The table below covers 7 crystals of space group Cm that contain nitrogen. The formation energy and density in it were calculated with PBE, using VASP.

```
crystal,formation energy (eV/atom),density (g/cm³)
ZnIn4SiN6,-0.144,6.3
GaInSbN,0.376,6.4
AlB5P2N4,-0.499,2.5
AlGaIn6N8,-0.119,6.3
ScAl2GaB2N6,-0.889,3.6
Al3B5P4N4,-0.335,2.7
Al3In2As4N,-0.323,4.6
```

So density and formation energy tend to rise together, and a higher density generally means a higher formation energy. If you compare ScAl2GaB2N6 with AlB5P2N4, it goes against the trend. ScAl2GaB2N6 has the higher density (3.6 g/cm³ against 2.5 g/cm³), and still its formation energy (-0.889 eV/atom) is lower than that of AlB5P2N4 (-0.499 eV/atom). The 4 crystals that contain indium have a mean formation energy of -0.052 eV/atom, and the rest have one of -0.574 eV/atom.